**Computed net spin moment per atom and volume per atom of crystals of space group I4_1/a**

This table holds the net spin moment per atom and volume per atom that I calculated for 7 crystals of space group I4_1/a. The calculations were done with PBEsol in VASP. The mean atomic mass is given by the formula and was not part of the calculations.

| crystal | mean atomic mass (u) | net moment per atom (μB) | volume per atom (Å³) |
|---|---|---|---|
| MgMn2O4 | 28.31 | 1.14 | 10.722 |
| Mn2CdO4 | 40.90 | 1.14 | 11.816 |
| SmAsO4 | 48.21 | 0.83 | 12.218 |
| CaMn2O4 | 30.56 | 1.14 | 11.505 |
| Mn2ZnO4 | 34.18 | 1.14 | 10.615 |
| CeAsO4 | 46.51 | 0.17 | 12.717 |
| CdNi2O4 | 41.97 | 0.28 | 10.818 |

The largest value of volume per atom in this set, 12.717 Å³, is that of CeAsO4. The smallest, 10.615 Å³, is that of Mn2ZnO4. Sorting by volume per atom shows a tendency: the crystals with a larger volume per atom mostly have a higher mean atomic mass.

MgMn2O4 and Mn2ZnO4 are an exception. MgMn2O4 has the larger volume per atom (10.722 Å³ against 10.615 Å³). Yet its mean atomic mass is lower, at 28.31 u against 34.18 u. For the 4 crystals that contain manganese, the volume per atom averages 11.165 Å³. For all other crystals in the table it averages 11.918 Å³.